**Computed maximum atomic spin moments for a set of crystals of space group I4/mmm**

For 6 crystals of space group I4/mmm, the maximum atomic spin moments were calculated with HSE06, using VASP 6.6.1, and are listed below. The structures used here come from a prior relaxation with PBE. The calculations do not determine the mean atomic mass, which the formula gives.

```
crystal,mean atomic mass (u),max. spin moment of an atom (μB)
K2MgCrF6,26.85,3.7
K3Mn2Cl7,39.61,4.6
K3Fe2Cl7,39.76,3.7
K3Co2Cl7,40.28,2.7
AlFe2W,80.63,2.4
K2ReI4Cl2,93.66,2.7
```

Ordering the crystals by mean atomic mass shows that the maximum atomic spin moment is generally smaller where the mean atomic mass is higher. Compared with K2MgCrF6, K3Mn2Cl7 has a higher mean atomic mass (39.61 u against 26.85 u) but a maximum atomic spin moment that is larger (4.6 μB against 3.7 μB). This pair runs against the tendency.